**A look at volume per atom, Fermi velocity and density in crystals of two elements**

Collected below are 8 crystals of two elements and their volume per atom, Fermi velocity and density, each value the result of a PBEsol+SOC calculation in VASP.

| crystal | structure | volume per atom (Å³) | mean Fermi velocity (×10⁵ m/s) | density (g/cm³) |
|---|---|---|---|---|
| InTe | rock salt | 29.28 | 10.10 | 6.873 |
| PtSn | NiAs type | 20.00 | 9.41 | 13.026 |
| PtGe | NiAs type | 16.92 | 7.54 | 13.137 |
| LuH2 | fluorite | 10.18 | 7.13 | 9.627 |
| Cu2C | antifluorite | 9.87 | 6.74 | 7.803 |
| LaTe | rock salt | 32.61 | 6.49 | 6.785 |
| TaGe | zinc blende | 24.34 | 3.55 | 8.649 |
| TiSe | WC type | 16.54 | 2.25 | 6.367 |

In this table, density and volume per atom show no clear relation to each other. Every density in this comparison comes from one relation, the mean atomic mass divided by the volume per atom. Expressed in u and Å³, the ratio times 1.6605 gives g/cm³. Looking at volume per atom alone, LaTe leads with 32.61 Å³, and Cu2C trails with 9.87 Å³.